### Band gaps for a set of crystals of space group Cmmm that contain tin

I run LDA calculations in Quantum ESPRESSO 7.5 for 8 crystals of space group Cmmm that contain tin, and the table shows the resulting band gaps. For the structures, I rely on relaxations done with r2SCAN before the present calculations. Unlike the other columns, the mean atomic mass follows directly from the formula.

| crystal | band gap (eV) | mean atomic mass (u) |
|---|---|---|
| InCu2Sn | 0.000 | 90.16 |
| HfSn2Pb3S9 | 0.000 | 88.40 |
| Ba3HfSn2S9 | 0.000 | 74.43 |
| HfSiGeSnO8 | 1.980 | 43.83 |
| GeSnO4 | 0.996 | 42.56 |
| VSnO4 | 0.000 | 38.94 |
| SiGeSn2O8 | 1.478 | 38.84 |
| SnSiO4 | 2.162 | 35.13 |

The crystals that contain silicon (3 of them) have a mean band gap of 1.873 eV, the others one of 0.199 eV. On the whole, the mean atomic mass falls as the band gap rises: where the band gap is larger, the mean atomic mass tends to be lower. HfSiGeSnO8 and VSnO4 go against this: HfSiGeSnO8 has the larger band gap (1.980 eV against 0.000 eV), yet its mean atomic mass is higher, 43.83 u against 38.94 u.